### Crystals of the WC type: density of states near the Fermi level and Fermi velocity

The table below lists density of states near the Fermi level and Fermi velocity for 9 crystals of the WC type. These are calculated values, obtained with r2SCAN+rVV10 using VASP 6.6.1. All structures used here come from an earlier relaxation with PBEsol. The mean atomic mass column comes from the chemical formula alone, not from the calculations.

| crystal | DOS within 0.2 eV of the Fermi level (states/eV per atom) | mean atomic mass (u) | mean Fermi velocity (×10⁵ m/s) |
|---|---|---|---|
| MgTi | 1.1 | 36 | 2.723 |
| CrN | 0.7 | 33 | 3.503 |
| CoAg | 0.5 | 83 | 5.698 |
| MoN | 0.5 | 55 | 6.599 |
| WN | 0.5 | 99 | 7.549 |
| AgPt | 0.4 | 151 | 9.185 |
| AlAg | 0.2 | 67 | 10.408 |
| SiC | 0.3 | 20 | 11.398 |
| InAg | 0.3 | 111 | 11.834 |

The density of states near the Fermi level and the Fermi velocity broadly run in opposite directions here. A higher density of states near the Fermi level usually means a lower Fermi velocity, though not in every case. InAg and AlAg are a case where the trend breaks. Although InAg has the higher density of states near the Fermi level, at 0.3 states/eV per atom versus 0.2 states/eV per atom, its Fermi velocity is higher, at 11.834 ×10⁵ m/s versus 10.408 ×10⁵ m/s. Among the crystals, 4 contain silver. Their average density of states near the Fermi level is 0.3 states/eV per atom, against 0.6 states/eV per atom for the rest of the table.